The table below lists the mean nearest-neighbour distance and elastic constant C12 of 8 crystals of two elements, all calculated with SOGGA in VASP 6.6.1.

| crystal | mean nearest-neighbour distance (Å) | C12 (GPa) |
|---|---|---|
| InAs (rock salt) | 2.812 | 33 |
| HfSe (NiAs type) | 2.692 | 94 |
| ZrSe (NiAs type) | 2.717 | 92 |
| MnSe (NiAs type) | 2.568 | 32 |
| Nb3W (Fm-3m) | 2.794 | 165 |
| NiSe (NiAs type) | 2.453 | 136 |
| PtPb2 (fluorite) | 2.890 | 68 |
| InP (rock salt) | 2.715 | 44 |

Knowing the elastic constant C12 of a crystal in this table does not tell us much about its mean nearest-neighbour distance. Looking at the elastic constant C12, the two ends are Nb3W (165 GPa) and MnSe (32 GPa).